# Band gaps of crystals of space group I-42m

We calculate the band gaps of 7 crystals of space group I-42m. We use optB88-vdW and run the calculations in CP2K 2026.2. The table below shows the results. The geometries are those relaxed with r2SCAN, not with the method used for the values. The column of mean atomic mass needs no calculation. The formula determines it.

```
crystal     band gap (eV)  mean atomic mass (u)
Ge4SnPb3              0.0                 128.9
Cu2ZnSnSe4            0.0                  78.4
ZnCu2PbSe4            0.0                  89.4
ZrZnCu2Se4            0.7                  74.9
HfZnCu2Se4            0.9                  85.9
Ga3InP4               1.2                  56.0
HfSn3O8               2.0                  55.2
```

The mean atomic mass and the band gap tend to move in opposite directions. A higher mean atomic mass usually goes with a smaller band gap. An exception is HfZnCu2Se4 against Cu2ZnSnSe4: HfZnCu2Se4 has the higher mean atomic mass of the two (85.9 u against 78.4 u), yet its band gap of 0.9 eV is larger than that of Cu2ZnSnSe4 (0.0 eV). The mean band gap is 0.4 eV for the 4 crystals that contain selenium and 1.1 eV for all others.